### Calculated formation energy and density of states near the Fermi level for crystals of space group P-62m

The table lists the formation energy and density of states near the Fermi level of 9 crystals of space group P-62m, calculated with LDA in Quantum ESPRESSO 7.5. The mean atomic mass is not a result of the calculations but follows from the formula.

| crystal | mean atomic mass (u) | formation energy (eV/atom) | DOS within 0.2 eV of the Fermi level (states/eV per atom) |
|---|---|---|---|
| ScRuGe | 73 | -0.8480 | 0.3 |
| Mg2Sn | 56 | -0.0957 | 0.4 |
| Zr3Al3Cu2Pd | 65 | -0.6055 | 0.5 |
| Zr6NiTe2 | 96 | -0.6619 | 0.6 |
| Zr3Al3Cu2Rh | 65 | -0.6163 | 0.8 |
| Zr6VTe2 | 95 | -0.5031 | 0.8 |
| NiRu2 | 87 | 0.1152 | 1.1 |
| CoRu2 | 87 | 0.0885 | 1.1 |
| PtRu2 | 132 | 0.0556 | 1.2 |

- The density of states near the Fermi level ranges from 0.3 states/eV per atom for ScRuGe to 1.2 states/eV per atom for PtRu2.
- In most pairs of crystals, the one with the higher formation energy also has the higher density of states near the Fermi level.
- Compare Mg2Sn with Zr3Al3Cu2Rh: Mg2Sn has the higher formation energy (-0.0957 eV/atom versus -0.6163 eV/atom) but the lower density of states near the Fermi level (0.4 states/eV per atom versus 0.8 states/eV per atom).
- We split the table: the 4 crystals that contain ruthenium average 0.9 states/eV per atom in density of states near the Fermi level, the others 0.6 states/eV per atom.